Values of defect formation energy, maximum shift of a host atom, density of states near the Fermi level and outward shift of the neighbours for 10 point defects in crystals that contain germanium follow. They were calculated with PBEsol in VASP.

| crystal | crystal structure | defect | defect formation energy (eV) | max. shift of a host atom (Å) | DOS within 0.4 eV of the Fermi level (states/eV per atom) | mean outward shift of neighbours (Å) |
|---|---|---|---|---|---|---|
| GeSn | P-3m1 | Sn vacancy (next to 4 Ge), cell of 31 atoms | 2.4 | 0.68 | 0.235 | -0.357 |
| Si4GeC3 | Pm | Si vacancy (site 4 of 8), cell of 31 atoms | 1.0 | 0.43 | 0.141 | 0.093 |
| Si9GeC2 | Pm | Si-on-C antisite (site 1 of 2), cell of 24 atoms | 0.2 | 0.37 | 0.111 | 0.272 |
| PtGe2 | Pnnm | Pt-on-Ge antisite, cell of 24 atoms | 2.2 | 0.27 | 0.412 | 0.105 |
| Pt4SiGe3 | Pm | Pt vacancy (site 3 of 4), cell of 31 atoms | 1.5 | 0.23 | 0.282 | -0.088 |
| SiGe3Sn2 | P3m1 | Sn-on-Si antisite, cell of 24 atoms | 0.2 | 0.18 | 0.084 | 0.149 |
| Ti2Ag2SiGe | Pmn2_1 | Ti vacancy (7-fold site), cell of 23 atoms | 1.9 | 0.14 | 0.659 | -0.038 |
| ScAuGe | P6_3mc | Au-on-Sc antisite, cell of 36 atoms | 3.0 | 0.13 | 0.260 | -0.006 |
| BeGeAs2 | P3m1 | As-on-Ge antisite, cell of 36 atoms | 0.9 | 0.06 | 0.139 | 0.058 |
| Pt8Si3Ge | C2/m | Ge-on-Si antisite (site 2 of 2), cell of 24 atoms | 1.1 | 0.05 | 0.260 | 0.044 |

Of all entries, the Si-on-C antisite in Si9GeC2 has the largest outward shift of the neighbours and the Sn vacancy in GeSn the smallest outward shift of the neighbours, at 0.272 Å and -0.357 Å. Where the outward shift of the neighbours is larger, the defect formation energy is mostly lower. Compared with the Ge-on-Si antisite in Pt8Si3Ge, the Pt-on-Ge antisite in PtGe2 has the larger outward shift of the neighbours (0.105 Å against 0.044 Å), yet its defect formation energy of 2.2 eV is higher than the 1.1 eV of the Ge-on-Si antisite in Pt8Si3Ge. Each defect is neutral, and its energy assumes exchange of atoms with the pure elements.